## Energy above the bulk and band gap in a set of sheets that contain zinc

Here I have collected energy above the bulk and band gap for 16 sheets that contain zinc. All values were calculated with PBE+D3(BJ), using Quantum ESPRESSO.

| crystal | form | energy above the bulk (J/m²) | band gap (eV) |
|---|---|---|---|
| ZnIn2S4 | 2 layers | 0.676 | 0.000 |
| ZnAl2S4 | 2 layers | 0.868 | 0.000 |
| ZnPbTe2 | 2 layers | 0.342 | 0.905 |
| ZnSnBr6 | 2 layers | 0.207 | 1.881 |
| ZnSiCS | 5 layers | 0.509 | 0.000 |
| ZnCd3Cl8 | single layer | 0.191 | 3.967 |
| ZnSiGe2Te2 | single layer | 0.618 | 0.000 |
| ZnSiS3 | 2 layers | 0.456 | 0.000 |
| ZnCd2Cl6 | single layer | 0.195 | 4.051 |
| Zn2PBr | 4 layers | 0.331 | 0.000 |
| Zn2NCl | 3 layers | 0.386 | 0.000 |
| Zn2PI | 2 layers | 0.344 | 1.042 |
| ZnBi2Se4 | single layer | 0.410 | 0.861 |
| ZnCl2 | 4 layers | 0.216 | 4.293 |
| ZnPbSe2 | 2 layers | 0.349 | 0.923 |
| ZnSnSe2 | single layer | 0.364 | 1.319 |

Crystals with a higher energy above the bulk tend to have a smaller band gap, though not in every case. The tendency does not hold for ZnBi2Se4 and Zn2PBr. Although ZnBi2Se4 has the higher energy above the bulk, 0.410 J/m² compared with 0.331 J/m², its band gap of 0.861 eV is larger than the 0.000 eV of Zn2PBr.